Computed density of states near the Fermi level and lattice parameter a for crystals with the rock-salt structure

This table contains density of states near the Fermi level and lattice parameter a of 7 crystals with the rock-salt structure, computed at the MS2 level with GPAW.

| crystal | DOS within 0.2 eV of the Fermi level (states/eV per atom) | a (Å) |
|---|---|---|
| LuBi | 0.2 | 6.122 |
| ScSb | 0.2 | 5.842 |
| LuN | 0.0 | 4.710 |
| ZrC | 0.1 | 4.691 |
| ZrN | 0.3 | 4.566 |
| HfN | 0.3 | 4.509 |
| LiO | 1.3 | 4.044 |

In general, the lattice parameter a is smaller where the density of states near the Fermi level is higher. An exception is seen for LuBi and LuN: LuBi has the higher density of states near the Fermi level of the two (0.2 states/eV per atom against 0.0 states/eV per atom), yet its lattice parameter a is larger (6.122 Å against 4.710 Å). The density of states near the Fermi level is highest for LiO and lowest for LuN, with values of 1.3 states/eV per atom and 0.0 states/eV per atom respectively.